**Crystals that contain scandium: density and volume per atom**

Here are density and volume per atom of 10 crystals that contain scandium. Every number comes from a MACE-MPA-0 calculation in MACE.

| crystal | structure | density (g/cm³) | volume per atom (Å³) |
|---|---|---|---|
| LuScSe3 | R-3c | 5.594 | 27.12 |
| ScZrGa2 | Pmmm | 6.079 | 18.82 |
| ScFe2 | P6_3/mmc | 6.037 | 14.36 |
| ScBiO3 | P-3m1 | 7.329 | 13.68 |
| SrScGaO4 | I4mm | 4.989 | 12.66 |
| YSc3AlN5 | I4mm | 4.509 | 11.81 |
| YSc4GaN6 | C2 | 4.963 | 11.78 |
| ScAl3Ga2N6 | P3m1 | 4.149 | 11.65 |
| YScAlN3 | P3m1 | 4.859 | 11.55 |
| Sc6TiAlN8 | Fm-3m | 4.365 | 10.86 |

As a rule, volume per atom and density go up together here: a larger volume per atom mostly comes with a higher density. The tendency breaks for LuScSe3 and ScBiO3. Although the volume per atom of LuScSe3 (27.12 Å³) is larger than that of ScBiO3 (13.68 Å³), the density of LuScSe3 (5.594 g/cm³) is lower than that of ScBiO3 (7.329 g/cm³). The density follows from two numbers: the mean atomic mass and the volume per atom. Their ratio, in u per Å³, times 1.6605 gives g/cm³. The 5 crystals that contain nitrogen have a mean volume per atom of 11.53 Å³, the rest a mean of 17.33 Å³.